Calculated outward shift of the neighbours, maximum shift of a host atom and defect formation energy: point defects in crystals that contain phosphorus

Calculations with PBEsol in VASP 6.6.1 gave outward shift of the neighbours, maximum shift of a host atom and defect formation energy for 11 point defects in crystals that contain phosphorus. The table collects the results.

\begin{tabular}{lrrrrr}
\hline
crystal & crystal structure & defect & mean outward shift of neighbours (Å) & max. shift of a host atom (Å) & defect formation energy (eV) \\
\hline
Al2Ga3InP6 & Pmm2 & In-on-Ga antisite (site 2 of 2), cell of 24 atoms & 0.14 & 0.144 & 0.4 \\
Ga2InBiP2 & P3m1 & Bi-on-Ga antisite (next to 3 Bi and 1 P), cell of 24 atoms & 0.28 & 1.586 & 1.1 \\
In2BAsP2 & I-4m2 & In-on-As antisite, cell of 30 atoms & 0.14 & 0.304 & 1.4 \\
GaP & R-3m & P-on-Ga antisite, +0.75\% biaxial strain in the (0001) plane, cell of 28 atoms & 0.04 & 0.146 & 1.5 \\
GaIn2As2P & P3m1 & P vacancy, cell of 23 atoms & -0.20 & 1.028 & 2.3 \\
Be2Si2As3P & Pm & Si vacancy (next to 3 As and 1 P), cell of 31 atoms & -0.18 & 0.303 & 2.4 \\
Al2GaP3 & P3m1 & P vacancy (next to 3 Al and 1 Ga), cell of 23 atoms & -0.17 & 0.473 & 3.8 \\
Al2AsP & P-4m2 & Al-on-As antisite, cell of 32 atoms & 0.09 & 0.178 & 3.9 \\
AlGa2P3 & I-4m2 & Al vacancy, cell of 29 atoms & -0.20 & 0.206 & 4.9 \\
GaAlP2 & P3m1 & Al vacancy (site 3 of 3), cell of 35 atoms & -0.18 & 0.208 & 4.9 \\
NbPO5 & P4/nmm & P vacancy, cell of 27 atoms & -0.19 & 0.378 & 15.9 \\
\hline
\end{tabular}

Where the outward shift of the neighbours is larger, the defect formation energy is usually lower. One exception is the Al-on-As antisite in Al2AsP. Its outward shift of the neighbours of 0.09 Å exceeds the -0.20 Å of the P vacancy in GaIn2As2P. Its defect formation energy, 3.9 eV, is nevertheless higher than the 2.3 eV of the P vacancy in GaIn2As2P. Crystals that contain indium number 4. Their outward shift of the neighbours averages 0.09 Å. The rest average -0.11 Å. Each defect is neutral. Atoms added or removed are taken from or given to the pure elements.